**Crystals of space group Cmc2_1 that contain silicon, calculated lattice parameter c, mean nearest-neighbour distance and band gap**

Each row gives lattice parameter c, mean nearest-neighbour distance and band gap for one of 6 crystals of space group Cmc2_1 that contain silicon. The values come from PBE calculations in the unnamed code.

```
crystal   c (Å)  mean nearest-neighbour distance (Å)  band gap (eV)
Li2SiO3   4.731                                1.736          5.167
Na2SiO3   4.878                                1.862          3.873
Si2N2O    4.897                                1.677          4.906
Cu2SiO3   5.189                                1.721          1.305
ZrTi3Si4  6.676                                2.506          0.000
SiGe3Sn2  6.956                                2.510          0.000
```

Crystals with a larger band gap mostly have a smaller lattice parameter c. Compare Si2N2O with Na2SiO3. The band gap is 4.906 eV for Si2N2O and 3.873 eV for Na2SiO3. The lattice parameter c is 4.897 Å for Si2N2O and 4.878 Å for Na2SiO3, so Si2N2O has the larger lattice parameter c despite its larger band gap. The largest lattice parameter c is found for SiGe3Sn2, with 6.956 Å. The smallest is found for Li2SiO3, with 4.731 Å.